We calculated the mean nearest-neighbour distance and density of 11 crystals of space group P-62m. The method was PET-MAD-S 1.6, and the program was UPET 0.3.1.

| crystal | mean nearest-neighbour distance (Å) | density (g/cm³) |
|---|---|---|
| NbN | 2.0801 | 7.726 |
| ZrO | 2.1788 | 6.862 |
| TaNb2N3 | 2.2241 | 10.383 |
| ThNa2F6 | 2.2610 | 5.603 |
| Zr3Cu4Ge2 | 2.5358 | 7.874 |
| ZrGaNi | 2.5732 | 7.776 |
| Hf3Sb2S3 | 2.6330 | 7.802 |
| YAlPd | 2.7801 | 6.133 |
| ThGaRh | 2.7864 | 11.043 |
| LuPtSn | 2.8397 | 13.059 |
| NaSrAs | 3.0826 | 3.797 |

No clear pattern connects the mean nearest-neighbour distance with the density in this table. YAlPd and ThGaRh are close in mean nearest-neighbour distance, with 2.7801 Å and 2.7864 Å. In density they are far apart, at 6.133 g/cm³ and 11.043 g/cm³. The mean nearest-neighbour distance ranges from 2.0801 Å for NbN to 3.0826 Å for NaSrAs.